A table of mean nearest-neighbour distance, density and formation energy for crystals of four elements

The table below collects the mean nearest-neighbour distance, density and formation energy for 10 crystals of four elements, computed with PBE in VASP. One column doesn't come from the calculations at all. The mean atomic mass follows directly from each formula.

| crystal | mean nearest-neighbour distance (Å) | density (g/cm³) | mean atomic mass (u) | formation energy (eV/atom) |
|---|---|---|---|---|
| Ca4Se3SO12 (Pm) | 1.83 | 3.5 | 31.1 | −1.9453 |
| HfTaV2N4 (P3m1) | 2.13 | 10.8 | 64.7 | −1.1348 |
| ZrHfPb2O6 (I4/m) | 2.21 | 9.1 | 78.0 | −2.5342 |
| Cs2Al2S3O (R-3m) | 2.41 | 3.1 | 54.0 | −1.4966 |
| Ti2NiPt3Si2 (Pm) | 2.45 | 11.1 | 99.5 | −0.7069 |
| Pd5Pt3Si4Ge4 (Cm) | 2.48 | 9.9 | 95.0 | −0.5309 |
| BaSrTi2S6 (P-6m2) | 2.62 | 3.7 | 51.3 | −1.5993 |
| Al2In2Sb3As (Fmm2) | 2.64 | 4.8 | 90.5 | −0.1763 |
| Sc2GeTe2Se2 (Pmm2) | 2.76 | 5.1 | 82.2 | −0.9596 |
| Pb6Te3SeS2 (P31m) | 2.95 | 6.1 | 147.4 | −0.3603 |

Most of the time, the crystal with the higher formation energy is also the one with the larger mean nearest-neighbour distance. One exception is HfTaV2N4 against BaSrTi2S6: HfTaV2N4 has the higher formation energy (−1.1348 eV/atom against −1.5993 eV/atom), yet its mean nearest-neighbour distance is smaller, 2.13 Å against 2.62 Å.